Computed mean nearest-neighbour distance and surface energy of films with (110) faces

The table lists the mean nearest-neighbour distance and surface energy of 18 films with (110) faces, which we calculate with PET-OMat-S in UPET 0.3.1.

```json
[
  {"crystal": "InTe(110)", "crystal structure": "rock salt", "film": "15.6 Å", "mean nearest-neighbour distance (Å)": 3.08, "surface energy (J/m²)": 0.2},
  {"crystal": "Na2CdPb(110)", "crystal structure": "F-43m", "film": "8.0 Å", "mean nearest-neighbour distance (Å)": 3.16, "surface energy (J/m²)": 0.3},
  {"crystal": "In(110)", "crystal structure": "I4/mmm", "film": "17.1 Å", "mean nearest-neighbour distance (Å)": 3.31, "surface energy (J/m²)": 0.3},
  {"crystal": "CaHfZnIr(110)", "crystal structure": "F-43m", "film": "4.7 Å", "mean nearest-neighbour distance (Å)": 2.69, "surface energy (J/m²)": 0.5},
  {"crystal": "SrSi2(110)", "crystal structure": "I4_1/amd", "film": "4.7 Å", "mean nearest-neighbour distance (Å)": 2.62, "surface energy (J/m²)": 0.6},
  {"crystal": "Ga2AsP(110)", "crystal structure": "I-42d", "film": "17.7 Å", "mean nearest-neighbour distance (Å)": 2.40, "surface energy (J/m²)": 0.6},
  {"crystal": "HoSb(110)", "crystal structure": "rock salt", "film": "4.3 Å", "mean nearest-neighbour distance (Å)": 2.97, "surface energy (J/m²)": 0.9},
  {"crystal": "AlP(110)", "crystal structure": "zinc blende", "film": "13.5 Å", "mean nearest-neighbour distance (Å)": 2.36, "surface energy (J/m²)": 0.9},
  {"crystal": "Ga3Co2Ir(110)", "crystal structure": "P4/mmm", "film": "4.1 Å", "mean nearest-neighbour distance (Å)": 2.54, "surface energy (J/m²)": 1.4},
  {"crystal": "TiZnNiCu(110)", "crystal structure": "P4mm", "film": "8.6 Å", "mean nearest-neighbour distance (Å)": 2.46, "surface energy (J/m²)": 1.4},
  {"crystal": "CoSi2(110)", "crystal structure": "fluorite", "film": "7.6 Å", "mean nearest-neighbour distance (Å)": 2.31, "surface energy (J/m²)": 1.6},
  {"crystal": "NbFeSb(110)", "crystal structure": "half-Heusler", "film": "4.2 Å", "mean nearest-neighbour distance (Å)": 2.37, "surface energy (J/m²)": 1.7},
  {"crystal": "Hf2Ni3Si4(110)", "crystal structure": "Cmce", "film": "7.2 Å", "mean nearest-neighbour distance (Å)": 2.38, "surface energy (J/m²)": 1.8},
  {"crystal": "AlFe2Co3(110)", "crystal structure": "P4/mmm", "film": "4.0 Å", "mean nearest-neighbour distance (Å)": 2.37, "surface energy (J/m²)": 2.2},
  {"crystal": "CoPt(110)", "crystal structure": "P4/mmm", "film": "11.4 Å", "mean nearest-neighbour distance (Å)": 2.61, "surface energy (J/m²)": 2.2},
  {"crystal": "TiNiSi(110)", "crystal structure": "half-Heusler", "film": "5.9 Å", "mean nearest-neighbour distance (Å)": 2.34, "surface energy (J/m²)": 2.3},
  {"crystal": "FeCo2NiB2(110)", "crystal structure": "Fmm2", "film": "5.4 Å", "mean nearest-neighbour distance (Å)": 2.03, "surface energy (J/m²)": 2.5},
  {"crystal": "TaWMo2(110)", "crystal structure": "Heusler", "film": "9.0 Å", "mean nearest-neighbour distance (Å)": 2.68, "surface energy (J/m²)": 2.9}
]
```

At 2.9 J/m², the surface energy of TaWMo2(110) exceeds that of every other crystal here, and at 0.2 J/m², the surface energy of InTe(110) falls below all the rest. A larger mean nearest-neighbour distance tends to go with a lower surface energy in this set. An exception is TaWMo2(110), whose mean nearest-neighbour distance of 2.68 Å is larger than that of AlP(110) (2.36 Å), while its surface energy, 2.9 J/m², is higher than that of AlP(110), 0.9 J/m². For the 3 crystals that contain iron, the mean surface energy is 2.1 J/m², while the remaining crystals average 1.2 J/m². The mean nearest-neighbour distance barely separates Ga2AsP(110) (2.40 Å) from AlFe2Co3(110) (2.37 Å), yet their surface energy differs clearly, at 0.6 J/m² and 2.2 J/m².